## Computed minimum direct gap, mean nearest-neighbour distance and surface energy of films that contain silver

Values of minimum direct gap, mean nearest-neighbour distance and surface energy were calculated for 11 films that contain silver using PBEsol in VASP and are tabulated here.

```
crystal           crystal structure    film  minimum direct gap (eV)  mean nearest-neighbour distance (Å)  surface energy (J/m²)
LiAgTe(110)            half-Heusler   4.6 Å                     1.44                               2.7252                   0.27
Ag2Te(010)                   P2_1/c   4.4 Å                     0.26                               2.7053                   0.35
LaZnAgAs2(11-20)               P3m1   6.4 Å                     0.52                               2.5894                   0.83
Ag2BrCl(11-20)                 R-3m   3.9 Å                     1.65                               2.5132                   0.26
AgAuS(100)                     Cmcm   8.9 Å                     1.08                               2.4126                   0.09
NaAgO(110)                   I4/mmm   6.6 Å                     1.55                               2.1261                   0.33
Ag2O(111)                     Pn-3m  10.9 Å                     0.39                               2.0397                   0.60
GaAgO2(11-20)                  P3m1   9.4 Å                     0.37                               1.9374                   0.15
InAgGe2O6(11-20)                R-3  10.4 Å                     1.28                               1.8936                   0.47
Ag2SO4(010)                    Fddd  14.2 Å                     1.41                               1.7165                   0.24
Ag2CO3(001)                  P2_1/m   4.9 Å                     1.97                               1.5491                   0.40
```

Knowing the mean nearest-neighbour distance of a crystal here says little about its minimum direct gap.